**Computed maximum atomic spin moment, gap between filled and empty levels and distance to the site's neighbours of point defects in crystals that contain fluorine**

Here we look at 7 point defects in crystals that contain fluorine. For each one the table gives maximum atomic spin moment, gap between filled and empty levels and distance to the site's neighbours, calculated with r2SCAN using VASP.

```json
[
  {"crystal": "KNiF3", "crystal structure": "cubic perovskite", "defect": "Tl-doped, cell of 30 atoms", "max. spin moment of an atom (μB)": 1.71, "gap between filled and empty levels (eV)": 3.05, "mean distance to neighbours (Å)": 2.87},
  {"crystal": "Cs2PtF6", "crystal structure": "P-3m1", "defect": "25% Sr", "max. spin moment of an atom (μB)": 0.70, "gap between filled and empty levels (eV)": 1.55, "mean distance to neighbours (Å)": 2.97},
  {"crystal": "BaBrF", "crystal structure": "P4/nmm", "defect": "Se-doped, cell of 24 atoms", "max. spin moment of an atom (μB)": 0.50, "gap between filled and empty levels (eV)": 0.82, "mean distance to neighbours (Å)": 3.40},
  {"crystal": "NaBiF4", "crystal structure": "R-3m", "defect": "Zn-doped, cell of 24 atoms", "max. spin moment of an atom (μB)": 0.07, "gap between filled and empty levels (eV)": 0.00, "mean distance to neighbours (Å)": 2.30},
  {"crystal": "Cs2InAgF6", "crystal structure": "Fm-3m", "defect": "8.33% O", "max. spin moment of an atom (μB)": 0.41, "gap between filled and empty levels (eV)": 0.00, "mean distance to neighbours (Å)": 2.05},
  {"crystal": "LiAsF6", "crystal structure": "R-3", "defect": "Sn-doped, cell of 32 atoms", "max. spin moment of an atom (μB)": 0.13, "gap between filled and empty levels (eV)": 0.00, "mean distance to neighbours (Å)": 1.97},
  {"crystal": "YScF6", "crystal structure": "Fm-3m", "defect": "Zr-doped, cell of 32 atoms", "max. spin moment of an atom (μB)": 0.56, "gap between filled and empty levels (eV)": 0.00, "mean distance to neighbours (Å)": 2.10}
]
```

Most crystals with a larger distance to the site's neighbours also have a larger gap between filled and empty levels. This is a tendency, not a strict rule. Se-doped BaBrF and Tl-doped KNiF3 go against this tendency. Se-doped BaBrF has the larger distance to the site's neighbours of the two (3.40 Å and 2.87 Å), but its gap between filled and empty levels of 0.82 eV is smaller than that of Tl-doped KNiF3, which is 3.05 eV. Of all the crystals here, Se-doped BaBrF has the largest distance to the site's neighbours, with 3.40 Å. The smallest distance to the site's neighbours is found for Sn-doped LiAsF6, with 1.97 Å.